Calculations with GPAW at the PBEsol level furnish the shear modulus, formation energy, Debye temperature and Poisson's ratio of the 12 crystals that contain boron collected in the following table.

| crystal | structure | shear modulus (GPa) | formation energy (eV/atom) | elastic Debye temperature (K) | Poisson's ratio |
|---|---|---|---|---|---|
| InBSb2 | P-4m2 | 27.63 | 0.38 | 242.0 | 0.31 |
| TaW2B6 | R-3m | 153.57 | -0.34 | 556.6 | 0.30 |
| NaBH4 | P4_2/nmc | 13.06 | -0.33 | 529.3 | 0.27 |
| BSbO4 | I4_1/amd | 126.98 | -1.74 | 729.8 | 0.26 |
| Al3BSb2As2 | Amm2 | 37.84 | 0.01 | 342.8 | 0.26 |
| YB2C2 | P4/mbm | 134.59 | -0.51 | 837.1 | 0.21 |
| LaB6 | Pm-3m | 134.49 | -0.56 | 805.6 | 0.20 |
| B3BiSbAs | P3m1 | 85.38 | 0.45 | 441.9 | 0.18 |
| B4BiP3 | Amm2 | 114.00 | 0.04 | 638.1 | 0.18 |
| Mg2HfB6 | R-3m | 154.82 | -0.38 | 810.7 | 0.18 |
| B2SbAs | P-4m2 | 103.30 | 0.22 | 552.9 | 0.17 |
| Y2HfB6 | R-3m | 192.57 | -0.75 | 767.4 | 0.14 |

The formation energy ranges from -1.74 eV/atom for BSbO4 to 0.45 eV/atom for B3BiSbAs. There is a general tendency for the Debye temperature to be lower in those crystals whose formation energy is higher.

The tendency does not hold for YB2C2 and BSbO4. Although the formation energy of YB2C2 is higher (-0.51 eV/atom as against -1.74 eV/atom), its Debye temperature of 837.1 K is higher than the 729.8 K of BSbO4. Averaged over the 3 crystals that contain arsenic, the formation energy is 0.23 eV/atom, compared with -0.47 eV/atom for the others.